# Electron affinity, ionisation energy and minimum direct gap across films that contain gallium

I ran AM05 calculations in SIESTA for 6 films that contain gallium, and the table collects the resulting electron affinity, ionisation energy and minimum direct gap. All structures used here come from an earlier relaxation with r2SCAN.

```
crystal           crystal structure    film  electron affinity (eV)  ionisation energy (eV)  minimum direct gap (eV)
GaIn2Sb3(100)                  Imm2   9.0 Å                     3.6                     4.4                    0.927
Al4GaSb5(100)                  Imm2   8.7 Å                     3.8                     4.6                    0.819
Ga2InP3(10-10)               P6_3mc  10.2 Å                     3.7                     4.9                    1.124
AlGa4P5(11-20)                  R3m   7.7 Å                     4.1                     5.3                    1.601
Al4GaAsP4(11-20)                R3m   7.8 Å                     4.1                     5.4                    1.491
AlGaS3(001)                    C2/m  20.3 Å                     4.7                     6.2                    1.640
```

The ionisation energy and the electron affinity broadly move together here. A higher ionisation energy usually means a larger electron affinity, though not in every case. The trend does not hold everywhere. Ga2InP3(10-10) has a higher ionisation energy than Al4GaSb5(100) (4.9 eV vs. 4.6 eV), and still its electron affinity (3.7 eV) is smaller than that of Al4GaSb5(100) (3.8 eV). Looking at the ionisation energy, the range runs from 4.4 eV for GaIn2Sb3(100) up to 6.2 eV for AlGaS3(001).